Set: 11 films that contain cobalt. Quantities: density of states near the Fermi level and work function. Source: revPBE calculations in GPAW 26.7.0. Relaxation of the structures preceded these runs and used PBEsol.

| crystal | crystal structure | film | DOS within 0.2 eV of the Fermi level (states/eV per atom) | work function (eV) |
|---|---|---|---|---|
| Ti2CoCuSb2(11-20) | R3m | 4.2 Å | 1.54 | 4.1 |
| ZrCo2Si2(100) | I4/mmm | 3.7 Å | 0.89 | 4.5 |
| TiCo(110) | – | 8 Å, Ti at the surface | 0.86 | 4.0 |
| Fe4Co(100) | – | 11 Å, Fe at the surface | 0.75 | 3.4 |
| AlGaCo2(110) | P4/mmm | 8.0 Å | 0.71 | 4.7 |
| CoB(001) | Pnma | 7.8 Å | 0.70 | 4.7 |
| Fe3CoB4(001) | – | 8 Å, Co at the surface | 0.68 | 4.8 |
| CoSi2(110) | fluorite | 9.4 Å | 0.56 | 4.8 |
| AlCo2Si2(11-20) | P-3m1 | 7.8 Å | 0.55 | 4.7 |
| CoP(001) | Pnma | 10.9 Å | 0.39 | 5.0 |
| CoNiSi4(101) | P4/mmm | 9.2 Å | 0.22 | 4.9 |

The density of states near the Fermi level spans from 0.22 states/eV per atom for CoNiSi4(101) to 1.54 states/eV per atom for Ti2CoCuSb2(11-20). A larger work function usually goes with a lower density of states near the Fermi level in this table. Compare Ti2CoCuSb2(11-20) and Fe4Co(100). Ti2CoCuSb2(11-20) has the larger work function, 4.1 eV against 3.4 eV. Its density of states near the Fermi level, 1.54 states/eV per atom, is still higher than the 0.75 states/eV per atom of Fe4Co(100). The same break in the trend appears for Fe3CoB4(001) and AlCo2Si2(11-20). The work function of Fe3CoB4(001) (4.8 eV) is larger than that of AlCo2Si2(11-20) (4.7 eV). Even so, the density of states near the Fermi level of Fe3CoB4(001) (0.68 states/eV per atom) is higher than that of AlCo2Si2(11-20) (0.55 states/eV per atom).